Unnamed-code calculations with PBEsol gave the density, band gap and mean nearest-neighbour distance of the 6 crystals that contain zinc tabulated below.

```json
[
  {"crystal": "ScZnAu6 (C2/m)", "density (g/cm³)": 15.82, "band gap (eV)": 0.0, "mean nearest-neighbour distance (Å)": 2.8464},
  {"crystal": "Sc4Zn2CuIr (R-3m)", "density (g/cm³)": 6.88, "band gap (eV)": 0.0, "mean nearest-neighbour distance (Å)": 2.7946},
  {"crystal": "SrZn4Cu (Cmmm)", "density (g/cm³)": 6.61, "band gap (eV)": 0.0, "mean nearest-neighbour distance (Å)": 2.6500},
  {"crystal": "Zn2CdHgTe2Se2 (Pc)", "density (g/cm³)": 6.33, "band gap (eV)": 0.2, "mean nearest-neighbour distance (Å)": 2.5350},
  {"crystal": "MgZn3O4 (Pm-3m)", "density (g/cm³)": 6.14, "band gap (eV)": 1.1, "mean nearest-neighbour distance (Å)": 2.1270},
  {"crystal": "Zn3P2 (Ia-3)", "density (g/cm³)": 4.79, "band gap (eV)": 0.2, "mean nearest-neighbour distance (Å)": 2.3520}
]
```

A larger mean nearest-neighbour distance tends to go with a higher density. The tendency fails for Zn3P2 compared with MgZn3O4: mean nearest-neighbour distance 2.3520 Å against 2.1270 Å, yet density 4.79 g/cm³ against 6.14 g/cm³, so its density is lower despite its larger mean nearest-neighbour distance. The density ranges from 4.79 g/cm³ for Zn3P2 to 15.82 g/cm³ for ScZnAu6. Calculations with PBEsol usually give smaller band gaps than measurements do.